# Computed mean nearest-neighbour distance, surface energy and density of states near the Fermi level of films with (110) faces

The table below lists the mean nearest-neighbour distance, surface energy and density of states near the Fermi level of 16 films with (110) faces. All values were calculated with r2SCAN in VASP.

\begin{tabular}{lrrrrr}
\hline
crystal & crystal structure & film & mean nearest-neighbour distance (Å) & surface energy (J/m²) & DOS within 0.2 eV of the Fermi level (states/eV per atom) \\
\hline
NiRu(110) & P4/mmm & 9.0 Å & 2.51 & 2.8 & 1.4 \\
NbRh(110) & P4/mmm & 10.0 Å & 2.73 & 2.6 & 0.9 \\
Ta(110) & bcc & 13.9 Å & 2.81 & 2.5 & 1.2 \\
WSi2(110) & I4/mmm & 4.5 Å & 2.53 & 2.4 & 0.6 \\
W6C5(110) & C2/m & 8.7 Å & 2.02 & 2.2 & 0.3 \\
TiAlNi2(110) & Heusler & 8.2 Å & 2.45 & 2.0 & 0.7 \\
Zr2Cu(110) & I4/mmm & 9.0 Å & 2.75 & 1.9 & 1.2 \\
VWGe4(110) & C2/m & 6.1 Å & 2.57 & 1.6 & 0.5 \\
Si3C(110) & Imm2 & 9.7 Å & 1.88 & 1.6 & 0.1 \\
ScZn(110) & CsCl type & 9.3 Å & 2.86 & 1.5 & 1.2 \\
Ti2VN3(110) & I4/mmm & 8.3 Å & 2.03 & 1.4 & 0.5 \\
Th(110) & fcc & 8.8 Å & 3.43 & 1.3 & 1.4 \\
InNi(110) & CsCl type & 11.0 Å & 2.65 & 1.0 & 0.6 \\
Li2InNi(110) & F-43m & 6.5 Å & 2.56 & 1.0 & 0.5 \\
LiPd2Ge(110) & Heusler & 6.4 Å & 2.53 & 0.9 & 0.4 \\
GaFe(110) & CsCl type & 6.1 Å & 2.54 & 0.9 & 0.5 \\
\hline
\end{tabular}

- The mean nearest-neighbour distance ranges from 1.88 Å for Si3C(110) to 3.43 Å for Th(110).
- The mean nearest-neighbour distance and the density of states near the Fermi level tend to go together here. Where the mean nearest-neighbour distance is larger, the density of states near the Fermi level is mostly higher as well.
- InNi(110) and NiRu(110) show an exception. The mean nearest-neighbour distance is larger for InNi(110) (2.65 Å, against 2.51 Å for NiRu(110)), yet the density of states near the Fermi level of InNi(110) is lower: 0.6 states/eV per atom against 1.4 states/eV per atom.
- NiRu(110) and WSi2(110) have nearly the same mean nearest-neighbour distance (2.51 Å and 2.53 Å), but clearly different densities of states near the Fermi level: 1.4 states/eV per atom and 0.6 states/eV per atom.